# Crystals of space group P-31m: band gap, lattice parameter c and mean nearest-neighbour distance

Calculations with PBEsol in ABINIT were performed for 7 crystals of space group P-31m, and the resulting band gap, lattice parameter c and mean nearest-neighbour distance are collected in the table below.

```
crystal  band gap (eV)  c (Å)  mean nearest-neighbour distance (Å)
W2C                0.0   4.74                                 2.09
Y6O                0.0   5.59                                 2.41
Sc6O               0.0   5.13                                 2.22
Tl2MoO6            1.0   4.50                                 2.00
In2MoO6            2.0   4.43                                 1.98
PbAs2O6            2.2   5.49                                 1.93
SrSb2O6            2.9   5.37                                 2.07
```

The largest mean nearest-neighbour distance in the table is found for Y6O (2.41 Å), the smallest for PbAs2O6 (1.93 Å). As a rule, the crystals with the larger band gap are those with the smaller mean nearest-neighbour distance. SrSb2O6 and In2MoO6 run against this tendency. Although SrSb2O6 has the larger band gap (2.9 eV, compared with 2.0 eV for In2MoO6), its mean nearest-neighbour distance of 2.07 Å is larger than the 1.98 Å of In2MoO6.